# Calculated band gap, electron affinity and ionisation energy of single layers

This table gives calculated values of the band gap, electron affinity and ionisation energy for 8 single layers. The calculations were carried out with TPSS in VASP 6.6.1. Before these calculations, the structures had been relaxed with PBE.

```
crystal    band gap (eV)  electron affinity (eV)  ionisation energy (eV)
AlInCdTe4           0.40                    4.16                    4.56
AlInCdSe4           0.63                    4.41                    5.04
InSbTe2Se           0.18                    4.89                    5.07
SnO                 2.46                    2.68                    5.15
Bi4Se3S3            1.35                    4.49                    5.84
GaSe                1.97                    3.91                    5.88
HfSeS               0.74                    5.15                    5.89
CaMgCl4             5.80                    2.49                    8.30
```

The values of electron affinity span the interval between CaMgCl4, at 2.49 eV, and HfSeS, at 5.15 eV. As a rule, though not without exceptions, the crystals whose band gap is larger are those whose electron affinity is smaller.

Not every pair follows this rule. With 1.35 eV against 0.40 eV, Bi4Se3S3 has a larger band gap than AlInCdTe4, but its electron affinity is larger: 4.49 eV compared with 4.16 eV. The 5 crystals that contain selenium have a mean electron affinity of 4.57 eV, compared with 3.11 eV for the others.